Runs in the unnamed code with PBE gave the Young's modulus and static permittivity of the 12 crystals that contain nitrogen listed in the table.

```
crystal	structure	Young's modulus (GPa)	static relative permittivity
Si3Ge3N8	P-6	252	9.2
Ge3N4	P6_3/m	206	10.3
Zn4SiGe3N8	P1	199	10.4
AlGa5N6	Cm	266	10.5
HfGe5N8	Pm	145	11.0
ScAl2InN4	Pm	190	11.8
YAlGa2N4	Pm	163	11.9
YAlGaN3	Cm	175	13.6
YGaN2	P-4m2	97	14.0
Y2ScAlN4	R-3m	259	52.9
Sc4GaN5	R-3m	300	55.2
ScAlGaN3	C2/c	330	61.2
```

Across these crystals, the Young's modulus showed no clear dependence on the static permittivity. For the 4 crystals that contain scandium, the mean static permittivity came to 45.3. For the remaining crystals it came to 11.4. ScAlGaN3 came out with the highest static permittivity (61.2), while Si3Ge3N8 had the lowest static permittivity (9.2).